**Outward shift of the neighbours, maximum shift of a host atom, defect formation energy and maximum gap near the Fermi level computed for point defects in crystals that contain aluminium**

For 11 point defects in crystals that contain aluminium, the outward shift of the neighbours, maximum shift of a host atom, defect formation energy and maximum gap near the Fermi level were calculated with PBEsol in the unnamed plane-wave code and collected in the table below.

```
crystal       crystal structure                                                     defect  mean outward shift of neighbours (Å)  max. shift of a host atom (Å)  defect formation energy (eV)  max. gap near the Fermi level (eV)
GaAlN2                      R3m        N vacancy (next to 3 Al and 1 Ga), cell of 27 atoms                                -0.017                          0.060                          5.30                               2.518
ScAl3Ga2N6                   Cm          Sc-on-Ga antisite (site 1 of 2), cell of 36 atoms                                 0.089                          0.132                         -2.07                               3.253
AlGaIn2O6                 P-6m2                        Ga-on-In antisite, cell of 30 atoms                                -0.131                          0.133                         -0.43                               1.704
YAl6GaIn4N12                 P1          Ga-on-In antisite (site 1 of 4), cell of 24 atoms                                -0.147                          0.156                         -0.99                               1.718
ScZnAlO4                    R3m                               Zn vacancy, cell of 27 atoms                                 0.150                          0.158                          5.94                               3.546
Al3GaO6                      Cm                  O vacancy (site 6 of 6), cell of 29 atoms                                -0.045                          0.216                          6.48                               2.585
Al6GaBP8                  F-43m  B-on-P antisite (next to 3 Al and 1 Ga), cell of 32 atoms                                -0.212                          0.219                          3.41                               0.779
ScZn3AlO6                   R3m                  O vacancy (site 2 of 6), cell of 32 atoms                                -0.213                          0.261                          3.84                               2.448
AlGa3O6                      R3                 Ga vacancy (site 2 of 3), cell of 39 atoms                                 0.142                          0.284                          9.25                               3.115
Al2CoO4                  spinel                                O vacancy, cell of 55 atoms                                -0.073                          0.325                          5.87                               0.642
Al4AsP3                    Amm2                  P vacancy (site 1 of 2), cell of 31 atoms                                -0.160                          0.624                          3.97                               0.703
```

Crystals with a larger outward shift of the neighbours tended to have a larger maximum gap near the Fermi level as well. Not every crystal followed this tendency. The O vacancy in Al2CoO4, with an outward shift of the neighbours of -0.073 Å, had a larger outward shift of the neighbours than the O vacancy in ScZn3AlO6 (-0.213 Å), yet its maximum gap near the Fermi level of 0.642 eV was smaller than the 2.448 eV of the O vacancy in ScZn3AlO6. Taken separately, the 3 crystals that contain scandium averaged 3.082 eV in maximum gap near the Fermi level, while the others averaged 1.720 eV. No crystal in the table exceeded the Zn vacancy in ScZnAlO4 in maximum gap near the Fermi level, which came to 3.546 eV, and none fell below the O vacancy in Al2CoO4, at 0.642 eV.